The table lists the change in volume per atom and distance to the site's neighbours of 9 point defects in crystals that contain lead, calculated at the PBEsol level with Quantum ESPRESSO 7.5.

| crystal | crystal structure | defect | change in volume (%) | mean distance to neighbours (Å) |
|---|---|---|---|---|
| SiGePbC | P3m1 | 25% As, −2.4% biaxial strain in the (0001) plane | 3.06 | 2.467 |
| Si5PbC6 | P3m1 | 16.7% N | 7.19 | 1.841 |
| GePb2C | R3m | 25% N | 0.69 | 2.391 |
| PbSe | rock salt | I-doped, cell of 32 atoms | 1.66 | 3.241 |
| Ba5Al5Pb | P-6m2 | In-doped, cell of 33 atoms | 0.68 | 2.826 |
| SnPbF4 | C222_1 | Al-doped, cell of 24 atoms | -2.23 | 1.706 |
| PbS2 | Ibam | Sb-doped, +1% biaxial strain in the (100) plane, cell of 24 atoms | -0.17 | 2.957 |
| NaPb3 | Cu3Au type | 16.7% In | -2.12 | 3.403 |
| ZrTiPb2O6 | I4mm | N-doped, cell of 30 atoms | 0.26 | 2.058 |

The largest distance to the site's neighbours in the table, 3.403 Å, belongs to NaPb3 with 16.7% In, and the smallest, 1.706 Å, to Al-doped SnPbF4. The present results reveal no clear association between change in volume per atom and distance to the site's neighbours.